This entry collects band gaps for 8 crystals of space group R3. The values come from PBE0 calculations carried out in VASP 6.6.1. Before these calculations, the structures had been relaxed using r2SCAN. Unlike the other columns, the mean atomic mass is fixed by the formula and was not calculated.

```
crystal     band gap (eV)  mean atomic mass (u)
Li7VO6              3.970                    14
Li7NbO6             6.139                    17
Li7TaO6             6.824                    23
Li7BiO6             4.462                    25
Sc3GaO6             6.883                    30
ScGa3O6             5.841                    35
Y2AlGaO6            6.041                    37
Al3In3WO12          5.218                    42
```

The band gap is largest for Sc3GaO6, at 6.883 eV, and smallest for Li7VO6, at 3.970 eV. The band gap and the mean atomic mass do not appear to be related in any consistent way here. For Li7VO6 3.970 eV, Li7NbO6 6.139 eV, Li7TaO6 6.824 eV, which differ only in one element taken from successive rows of the same group, the band gap rises each time. A similar band gap does not guarantee a similar mean atomic mass: Li7NbO6 and Y2AlGaO6 have a band gap of 6.139 eV and 6.041 eV, but a mean atomic mass of 17 u and 37 u.